# Maximum gap near the Fermi level, outward shift of the neighbours and maximum shift of a host atom across point defects in crystals that contain silicon

The table below lists the maximum gap near the Fermi level, outward shift of the neighbours and maximum shift of a host atom of 14 point defects in crystals that contain silicon, all calculated with r2SCAN in the unnamed code.

```json
[
  {"crystal": "Si7Ge8Sn", "crystal structure": "F-43m", "defect": "Ge-on-Si antisite (site 1 of 2), cell of 32 atoms", "max. gap near the Fermi level (eV)": 0.6, "mean outward shift of neighbours (Å)": 0.038, "max. shift of a host atom (Å)": 0.04},
  {"crystal": "Si3Ge5Sn2", "crystal structure": "Imm2", "defect": "Ge-on-Si antisite (site 1 of 2), cell of 30 atoms", "max. gap near the Fermi level (eV)": 0.5, "mean outward shift of neighbours (Å)": 0.045, "max. shift of a host atom (Å)": 0.05},
  {"crystal": "K2SiF6", "crystal structure": "Fm-3m", "defect": "F vacancy, cell of 35 atoms", "max. gap near the Fermi level (eV)": 5.1, "mean outward shift of neighbours (Å)": -0.057, "max. shift of a host atom (Å)": 0.06},
  {"crystal": "SiGeO4", "crystal structure": "C222_1", "defect": "Ge-on-Si antisite, cell of 24 atoms", "max. gap near the Fermi level (eV)": 4.9, "mean outward shift of neighbours (Å)": 0.119, "max. shift of a host atom (Å)": 0.13},
  {"crystal": "SiGe2SnO8", "crystal structure": "P1", "defect": "Si-on-Ge antisite (site 1 of 2), cell of 36 atoms", "max. gap near the Fermi level (eV)": 4.1, "mean outward shift of neighbours (Å)": -0.125, "max. shift of a host atom (Å)": 0.17},
  {"crystal": "HfSiO4", "crystal structure": "I4_1/amd", "defect": "O vacancy, cell of 35 atoms", "max. gap near the Fermi level (eV)": 3.5, "mean outward shift of neighbours (Å)": -0.213, "max. shift of a host atom (Å)": 0.22},
  {"crystal": "SiC", "crystal structure": "P6_3mc", "defect": "Si vacancy (site 1 of 2), cell of 31 atoms", "max. gap near the Fermi level (eV)": 0.7, "mean outward shift of neighbours (Å)": 0.219, "max. shift of a host atom (Å)": 0.24},
  {"crystal": "CdSiSnO5", "crystal structure": "C2/c", "defect": "Si-on-Sn antisite, cell of 48 atoms", "max. gap near the Fermi level (eV)": 2.8, "mean outward shift of neighbours (Å)": -0.217, "max. shift of a host atom (Å)": 0.26},
  {"crystal": "SiO2", "crystal structure": "C2", "defect": "O vacancy (site 8 of 8), cell of 23 atoms", "max. gap near the Fermi level (eV)": 5.4, "mean outward shift of neighbours (Å)": -0.154, "max. shift of a host atom (Å)": 0.27},
  {"crystal": "ScInSi2O7", "crystal structure": "C2", "defect": "O vacancy (site 3 of 4), cell of 32 atoms", "max. gap near the Fermi level (eV)": 3.6, "mean outward shift of neighbours (Å)": -0.329, "max. shift of a host atom (Å)": 0.33},
  {"crystal": "Si5GeC4", "crystal structure": "I-4", "defect": "Ge vacancy, cell of 39 atoms", "max. gap near the Fermi level (eV)": 0.7, "mean outward shift of neighbours (Å)": -0.238, "max. shift of a host atom (Å)": 0.33},
  {"crystal": "SiGe4", "crystal structure": "I-4m2", "defect": "Ge vacancy (site 2 of 5), cell of 49 atoms", "max. gap near the Fermi level (eV)": 0.3, "mean outward shift of neighbours (Å)": -0.283, "max. shift of a host atom (Å)": 0.39},
  {"crystal": "BaSi2", "crystal structure": "P4_332", "defect": "Si vacancy, cell of 47 atoms", "max. gap near the Fermi level (eV)": 0.2, "mean outward shift of neighbours (Å)": 0.079, "max. shift of a host atom (Å)": 0.58},
  {"crystal": "SnSiO4", "crystal structure": "Cmmm", "defect": "O vacancy (4-fold site), cell of 23 atoms", "max. gap near the Fermi level (eV)": 2.8, "mean outward shift of neighbours (Å)": -0.207, "max. shift of a host atom (Å)": 0.81}
]
```

The maximum gap near the Fermi level runs from 0.2 eV for the Si vacancy in BaSi2 up to 5.4 eV for the O vacancy in SiO2. Within this table, knowing the maximum gap near the Fermi level doesn't help much in guessing the maximum shift of a host atom.